Minimum direct gaps of crystals of space group R3m: Calculated Values

For 13 crystals of space group R3m, the minimum direct gaps were calculated with G0W0@PBE using VASP, and the table gives the results. The crystal structures were relaxed beforehand with PBEsol. Unlike the other columns, the mean atomic mass follows directly from the formula.

```
crystal     mean atomic mass (u)  minimum direct gap (eV)
Hf2NiPtSn2                141.36                     1.43
Zr2AuIrSn2                134.84                     1.72
Tl3SbO3                   111.84                     2.16
ZnCdSe2                    83.93                     1.55
BeHgS2                     68.43                     1.69
AlBSbAs                    58.62                     1.83
CsBrO3                     52.16                     6.43
ZrHfGe2O6                  51.10                     4.85
Al2GaInP4                  45.30                     2.15
ZnBeS2                     34.63                     4.65
AgNO3                      33.97                     4.44
RbClO3                     33.78                     8.61
KCNO                       20.28                     7.79
```

The largest minimum direct gap in the table belongs to RbClO3, at 8.61 eV, and the smallest to Hf2NiPtSn2, at 1.43 eV. In most pairs, the crystal with the larger minimum direct gap has the lower mean atomic mass. CsBrO3 and AgNO3 run against this tendency: CsBrO3 has the larger minimum direct gap (6.43 eV against 4.44 eV), yet its mean atomic mass is higher, 52.16 u against 33.97 u. Zr2AuIrSn2 and ZnCdSe2 form a further exception. The minimum direct gap of Zr2AuIrSn2, 1.72 eV, is larger than the 1.55 eV of ZnCdSe2, but its mean atomic mass, 134.84 u, is higher than the 83.93 u of ZnCdSe2.